This table gives computed effective hole mass, effective electron mass and band gap for 10 crystals of space group R3m. The calculations used PBEsol as implemented in GPAW 26.7.0. Before computing these properties, we relaxed each structure with PBE. The mean atomic mass column requires no calculation. The formula alone determines it.

```
crystal,mean atomic mass (u),hole mass (mₑ),electron mass (mₑ),band gap (eV)
MgHfTiPbO6,55,1.687,1.097,2.72
Mg2HfTiO6,37,1.629,0.414,2.03
Sr2IBrCl2,75,1.509,0.347,4.09
VCu3SeS3,52,0.693,1.601,0.88
HfTiPb2O6,74,0.645,1.283,2.57
VCu3Se3S,64,0.601,1.511,0.76
ZnSiN2,30,0.533,0.204,0.61
MgPbSeS,86,0.281,0.273,0.71
Al2AsP,40,0.270,0.316,1.29
Ga2AsP,61,0.115,0.056,0.72
```

The effective hole mass spans from 0.115 mₑ for Ga2AsP to 1.687 mₑ for MgHfTiPbO6. In most cases, the crystals with a larger band gap also have a larger effective hole mass.

The trend does not hold for Al2AsP and VCu3Se3S. Al2AsP has a band gap of 1.29 eV, which is larger than the 0.76 eV of VCu3Se3S. Its effective hole mass of 0.270 mₑ is still smaller than the 0.601 mₑ of VCu3Se3S. The 3 crystals that contain hafnium have a mean effective hole mass of 1.320 mₑ. The remaining crystals average 0.572 mₑ.